### Calculated maximum atomic spin moment and maximum gap near the Fermi level of point defects in crystals that contain chromium

In this example we computed the maximum atomic spin moment and maximum gap near the Fermi level of 6 point defects in crystals that contain chromium. Every calculation used HSE06 and was run in VASP. Before these calculations, the crystal structures had been relaxed with PBE.

| crystal | crystal structure | defect | max. spin moment of an atom (μB) | max. gap near the Fermi level (eV) |
|---|---|---|---|---|
| LiCrO2 | C2/m | O vacancy, cell of 31 atoms | 3.19 | 2.752 |
| CrCuS2 | R3m | Br-doped, cell of 28 atoms | 3.25 | 1.131 |
| Cr4AlCuS8 | F-43m | S vacancy (next to 3 Cr and 1 Cu), cell of 27 atoms | 3.60 | 0.735 |
| CrBiO3 | R32 | O vacancy (6-fold site), cell of 29 atoms | 3.65 | 1.590 |
| Cs2CrAgCl6 | P-3m1 | Cs interstitial, cell of 31 atoms | 3.70 | 2.693 |
| MnCr2S4 | spinel | Mn vacancy, cell of 27 atoms | 4.37 | 1.183 |

Of all the crystals, the Mn vacancy in MnCr2S4 had the largest maximum atomic spin moment (4.37 μB), while the O vacancy in LiCrO2 had the smallest (3.19 μB). Sorting the crystals by maximum atomic spin moment did not put the maximum gap near the Fermi level in any clear order.